For 9 films that contain fluorine, the table reports mean nearest-neighbour distance and ionisation energy as obtained from calculations with r2SCAN. These calculations were carried out in GPAW.

```
crystal,crystal structure,film,mean nearest-neighbour distance (Å),ionisation energy (eV)
RbF(001),rock salt,17.2 Å,2.7933,6.05
BaCdAsF(100),P4/nmm,6.6 Å,2.6139,3.59
Ca3Cl2F4(111),–,"9 Å, Cl at the surface",2.4364,8.96
CaF2(010),Pmc2_1,8.3 Å,2.2284,8.32
NaBiF4(11-20),R-3m,4.0 Å,2.1907,6.95
CsSbF6(11-20),R-3,3.8 Å,2.0335,9.76
NaBiF6(001),Fm-3m,4.3 Å,2.0303,10.27
CaZnF4(001),I4_1/a,5.5 Å,1.9623,8.43
NaBF4(001),Cmcm,6.9 Å,1.5444,9.69
```

NaBiF6(001) shows the highest ionisation energy in the table, with 10.27 eV. BaCdAsF(100) lies at the other end, with 3.59 eV. Crystals with a higher ionisation energy tend to have a smaller mean nearest-neighbour distance. Ca3Cl2F4(111) runs against this tendency when compared with NaBiF4(11-20). Its ionisation energy is higher, with 8.96 eV as opposed to 6.95 eV. Its mean nearest-neighbour distance, however, is larger, with 2.4364 Å as opposed to 2.1907 Å. CsSbF6(11-20) likewise breaks the pattern relative to CaZnF4(001). It has the higher ionisation energy of the two, 9.76 eV compared with 8.43 eV. Its mean nearest-neighbour distance is nonetheless larger, 2.0335 Å compared with 1.9623 Å.